We calculate the lattice parameter a and formation energy of 9 crystals of space group P3m1 that contain tellurium with LDA, using SIESTA, and collect the results in the table below. The mean atomic mass needs no calculation, since the formula fixes it.

```
crystal,a (Å),mean atomic mass (u),formation energy (eV/atom)
VMoTeSe3,3.34,85,-0.580
Ti2TeS3,3.35,53,-1.207
Nb2Mo2TeSe6S,3.35,84,-0.796
Sc8TeSe3,3.59,60,-0.980
TiSnTe4,3.92,113,-0.360
Al2CuGeTe5,3.96,92,-0.212
Ge2SbPTe5,4.12,104,-0.048
ZnHgTeSe,4.25,118,-0.213
CdHg5Te3S3,4.36,133,-0.176
```

The lattice parameter a ranges from 3.34 Å for VMoTeSe3 to 4.36 Å for CdHg5Te3S3. As a rule, where the lattice parameter a is larger, the mean atomic mass is higher too. The tendency does not hold for Sc8TeSe3 and VMoTeSe3. With 3.59 Å against 3.34 Å, Sc8TeSe3 has the larger lattice parameter a, yet its mean atomic mass (60 u) is lower than that of VMoTeSe3 (85 u).